Crystals of space group P31m: volume per atom and band gap

These are calculated values, not measured ones: volume per atom and band gap for 9 crystals of space group P31m, computed with PBE+D3(BJ) using the unnamed code. These results do not establish that all the crystals can be made, and some of them have only been described on paper.

```
crystal	volume per atom (Å³)	band gap (eV)
Hf3Sn3Te5SeS6	25.8	0.0
TaNbSeO3	14.2	0.0
Zn6P3Br2Cl	23.0	0.0
Ga12Te9SeS2	28.1	0.4
Al2GaIn9Te3Se9	29.8	0.5
Pt6Te6Se5S	21.5	0.0
Ta5NbSe3O9	14.3	0.0
GeSn2Se3S3	23.1	0.5
Zn6P3BrCl2	22.6	0.0
```

The volume per atom ranges from 14.2 Å³ for TaNbSeO3 up to 29.8 Å³ for Al2GaIn9Te3Se9. There is a tendency for the band gap to be larger where the volume per atom is larger. Compare Ga12Te9SeS2 with GeSn2Se3S3: at 28.1 Å³ against 23.1 Å³, the volume per atom of Ga12Te9SeS2 is larger, while its band gap of 0.4 eV is smaller than the 0.5 eV of GeSn2Se3S3.